## Crystals of space group Amm2 that contain arsenic: volumes per atom

The following 14 crystals of space group Amm2 that contain arsenic are listed with their volumes per atom, as calculated in VASP with rev-vdW-DF2. Unlike the other values, the mean atomic mass is not computed. It is derived from the formula.

```
crystal     mean atomic mass (u)  volume per atom (Å³)
AlB5As6                    44.21                  19.4
K4BiAsO5                   47.30                  21.4
InB5As6                    51.53                  19.8
Al2B4As3N3                 30.33                  15.1
Pb2AsI                    154.06                  33.0
Al2B4AsN5                  20.18                  11.2
AlBAs2                     46.91                  21.7
Al3B3AsN5                  21.53                  11.8
AlBAsN                     31.68                  16.5
Sn2AsBr                    98.06                  27.8
ScB5As6                    45.71                  16.1
HgAsI2N                   108.66                  32.0
GaBAsN                     42.37                  16.7
InBAsN                     53.64                  19.8
```

Pb2AsI has the largest volume per atom in the table (33.0 Å³), Al2B4AsN5 the smallest (11.2 Å³). The table shows a tendency toward a larger volume per atom in crystals with a higher mean atomic mass. One exception: InBAsN, with mean atomic mass 53.64 u, has a volume per atom of 19.8 Å³, while AlBAs2, with mean atomic mass 46.91 u, has 21.7 Å³. So InBAsN has the higher mean atomic mass but its volume per atom is smaller. The 10 crystals that contain boron have a mean volume per atom of 16.8 Å³, the others one of 28.6 Å³.